The table lists the surface energy and mean nearest-neighbour distance of 10 films with (110) faces that contain nickel. All values were calculated with MACE-MPA-0 in MACE 0.3.16.

| crystal | crystal structure | film | surface energy (J/m²) | mean nearest-neighbour distance (Å) |
|---|---|---|---|---|
| CoNiSi4(110) | I4_1/amd | 5.7 Å | 1.41 | 2.3017 |
| NiSi2(110) | fluorite | 3.8 Å | 1.25 | 2.3181 |
| AlCoNi(110) | half-Heusler | 3.9 Å | 1.41 | 2.3231 |
| NiMoSi(110) | half-Heusler | 5.9 Å | 1.83 | 2.3688 |
| CoNi(110) | P4/mmm | 3.4 Å | 2.33 | 2.3729 |
| Fe2CoNi(110) | P4/mmm | 8.1 Å | 2.17 | 2.4195 |
| Al2CoNi(110) | P4/mmm | 6.0 Å | 1.78 | 2.4341 |
| Co3Ni(110) | P4/mmm | 5.2 Å | 2.57 | 2.4499 |
| Al5CoNi4(110) | P4/m | 13.7 Å | 2.19 | 2.4580 |
| Ni4Mo(110) | I4/m | 12.2 Å | 2.75 | 2.5005 |

In this table, the surface energy tends to be higher where the mean nearest-neighbour distance is larger. Al2CoNi(110) has a larger mean nearest-neighbour distance than CoNi(110), at 2.4341 Å against 2.3729 Å. Yet its surface energy is lower, at 1.78 J/m² against 2.33 J/m².